The following table contains calculated values of the band gap and density for 10 crystals of space group C2/m. The calculations were performed in GPAW with PBE+D3(BJ).

```
crystal,band gap (eV),density (g/cm³)
HfTaSe4,0.0,8.33
ZrHf2Se6,0.2,7.01
ZrTiTe4,0.0,6.76
CdSbTe3,0.0,6.26
Se,0.0,5.97
CdSbSe3,0.4,5.79
Sb4Te3S3,0.0,5.72
YI3,2.5,4.68
YBr3,3.6,3.97
YCl3,4.5,2.75
```

The band gap tends to decrease as the density increases. Crystals whose density is higher mostly show a smaller band gap. One exception is ZrHf2Se6, compared with Se. Although the density of ZrHf2Se6 is higher (7.01 g/cm³ against 5.97 g/cm³), its band gap (0.2 eV) is larger than that of Se (0.0 eV). At 8.33 g/cm³, the density of HfTaSe4 is the highest in this set. That of YCl3, at 2.75 g/cm³, is the lowest. A monotonic increase in density is seen down the group in the series YCl3 2.75 g/cm³, YBr3 3.97 g/cm³, YI3 4.68 g/cm³. For the 3 crystals in the table that contain yttrium, the mean density amounts to 3.80 g/cm³. The remaining crystals average 6.55 g/cm³.

The band gaps here are from PBE+D3(BJ), which usually gives smaller values than measurement.